The calculations cover 7 crystals that contain aluminium. They were run with r2SCAN in VASP 6.6.1. The table collects the resulting band gap, effective hole mass and effective electron mass. The crystal structures were relaxed beforehand with PBEsol. The mean atomic mass follows from the formula, not from the calculations.

| crystal | structure | band gap (eV) | hole mass (mₑ) | electron mass (mₑ) | mean atomic mass (u) |
|---|---|---|---|---|---|
| Li3Al2GaO6 | C2/m | 6.04 | 1.35 | 0.534 | 20.04 |
| Mg3Al2O6 | R3m | 4.41 | 2.82 | 0.366 | 20.26 |
| YAlO3 | cubic perovskite | 3.43 | 0.76 | 0.472 | 32.78 |
| AlBiO3 | R3m | 3.06 | 1.37 | 0.311 | 56.79 |
| AlGa4P5 | R3m | 1.85 | 0.25 | 0.336 | 46.07 |
| AlGaInN3 | P3m1 | 1.12 | 0.65 | 0.179 | 42.26 |
| AlBSbAs | R3m | 0.88 | 0.22 | 0.329 | 58.62 |

The range of the band gap runs from 0.88 eV for AlBSbAs to 6.04 eV for Li3Al2GaO6. Look at the band gap and the mean atomic mass side by side. Where the band gap is larger, the mean atomic mass is mostly lower. One exception is AlBiO3 against AlGaInN3. AlBiO3 has the larger band gap (3.06 eV against 1.12 eV). Yet its mean atomic mass is higher: 56.79 u against 42.26 u. The 4 crystals that contain oxygen have a mean band gap of 4.24 eV. The others have a mean of 1.28 eV.